# Results for crystals of space group Pm: volume per atom, effective electron mass and density

For 8 crystals of space group Pm, the volume per atom, effective electron mass and density were calculated with PBE using VASP 6.6.1, and the table gives the results.

```
crystal     volume per atom (Å³)  electron mass (mₑ)  density (g/cm³)
Zr2As3PS12                  28.1                 0.8            2.704
K2PH4N                      18.9                 0.4            1.397
Li10PNCl4                   16.2                 0.4            1.637
CsRbP2H4O8                  14.7                 0.5            2.904
AlGa3In4N8                  13.6                 0.1            6.148
Lu2SiGeO7                   12.9                 0.5            6.582
GeSn2C3N8                   10.3                 0.2            5.299
YGaH2O4                     10.0                 0.4            4.675
```

Crystals with a higher density mostly have a smaller volume per atom. The tendency fails for AlGa3In4N8 and YGaH2O4. Although AlGa3In4N8 has the higher density, 6.148 g/cm³ against 4.675 g/cm³, its volume per atom of 13.6 Å³ is larger than the 10.0 Å³ of YGaH2O4.

AlGa3In4N8 takes up more volume per atom than YGaH2O4 yet has the higher density. The explanation is its mean atomic mass of 50.47 u, against 28.08 u. Density is mean atomic mass divided by volume per atom, so heavier atoms can outweigh a larger volume. For the rest of the table the mean volume per atom is 11.7 Å³, compared with 19.5 Å³ for the 4 crystals that contain phosphorus.